FLEUR MaX-R8.1 calculations with LDA (VWN) gave the densities of states near the Fermi level of the 12 crystals that contain gallium in the table. Before the property calculations, each structure was relaxed with PBE. The mean atomic mass is taken from the formula, not computed.

```
crystal	mean atomic mass (u)	DOS within 0.2 eV of the Fermi level (states/eV per atom)
Ga3Ni2 (P-3m1)	65	0.303
GaSb (P4/mmm)	96	0.470
SrGa2Sn2 (Imm2)	93	0.415
SrGa4 (I4/mmm)	73	0.271
AlGa (Aem2)	48	0.170
Ga3AsN2 (I-4m2)	52	0.102
LuGaSn (Imma)	121	0.535
Ga2Pd (I4/mcm)	82	0.408
Ga4Ni3 (C2/m)	65	0.471
Sr2Zr2GaIr4 (C2/m)	133	0.589
Ga4Ni3Pt (R3)	81	0.327
Sr2Ta2GaIr4 (C2/m)	153	0.510
```

Of all entries, Sr2Zr2GaIr4 reaches the highest density of states near the Fermi level, 0.589 states/eV per atom, while Ga3AsN2 has the lowest density of states near the Fermi level, 0.102 states/eV per atom. Crystals with a higher density of states near the Fermi level tend to have a higher mean atomic mass. Not every pair fits. Although the density of states near the Fermi level of Ga4Ni3 is higher than that of Ga2Pd (0.471 states/eV per atom, 0.408 states/eV per atom), its mean atomic mass, 65 u, is lower than the 82 u of Ga2Pd.